**Calculation of maximum shift of a host atom and outward shift of the neighbours for point defects in crystals that contain gallium**

The maximum shift of a host atom and outward shift of the neighbours of 9 point defects in crystals that contain gallium were obtained from PET-OMAD-S calculations performed with UPET and are collected in the table.

```json
[
  {"crystal": "Al2Ga2InSb5", "crystal structure": "R3m", "defect": "Ga-on-Al antisite (site 2 of 2), cell of 30 atoms", "max. shift of a host atom (Å)": 0.0, "mean outward shift of neighbours (Å)": 0.0},
  {"crystal": "Hf2Ga", "crystal structure": "I4/mcm", "defect": "Ga-on-Hf antisite, cell of 24 atoms", "max. shift of a host atom (Å)": 0.0, "mean outward shift of neighbours (Å)": 0.0},
  {"crystal": "Ga3AlAs4", "crystal structure": "I222", "defect": "Al-on-As antisite, +0.5% biaxial strain in the (100) plane, cell of 32 atoms", "max. shift of a host atom (Å)": 0.1, "mean outward shift of neighbours (Å)": 0.0},
  {"crystal": "AlGaSbP", "crystal structure": "R3m", "defect": "Ga-on-P antisite, cell of 28 atoms", "max. shift of a host atom (Å)": 0.1, "mean outward shift of neighbours (Å)": 0.0},
  {"crystal": "Al5GaSb2As4", "crystal structure": "Cm", "defect": "Ga-on-Sb antisite (next to 3 Al and 1 Ga), cell of 24 atoms", "max. shift of a host atom (Å)": 0.2, "mean outward shift of neighbours (Å)": -0.1},
  {"crystal": "Ga3InSb4", "crystal structure": "P-43m", "defect": "Ga-on-Sb antisite, cell of 32 atoms", "max. shift of a host atom (Å)": 0.3, "mean outward shift of neighbours (Å)": -0.2},
  {"crystal": "CaGaGe", "crystal structure": "P6_3/mmc", "defect": "Ge vacancy, cell of 35 atoms", "max. shift of a host atom (Å)": 0.4, "mean outward shift of neighbours (Å)": -0.3},
  {"crystal": "AlGa2InSe6", "crystal structure": "R3", "defect": "Ga vacancy (site 1 of 2), cell of 29 atoms", "max. shift of a host atom (Å)": 0.4, "mean outward shift of neighbours (Å)": 0.0},
  {"crystal": "Ga2SbAs", "crystal structure": "R3m", "defect": "Sb vacancy (site 1 of 2), cell of 31 atoms", "max. shift of a host atom (Å)": 0.6, "mean outward shift of neighbours (Å)": -0.3}
]
```

Where the outward shift of the neighbours is larger, the maximum shift of a host atom is mostly smaller. A departure from this tendency is seen for the Ga vacancy in AlGa2InSe6 and the Ga-on-Sb antisite in Al5GaSb2As4. Although the outward shift of the neighbours of the Ga vacancy in AlGa2InSe6 (0.0 Å) is larger than that of the Ga-on-Sb antisite in Al5GaSb2As4 (-0.1 Å), its maximum shift of a host atom is larger, at 0.4 Å against 0.2 Å.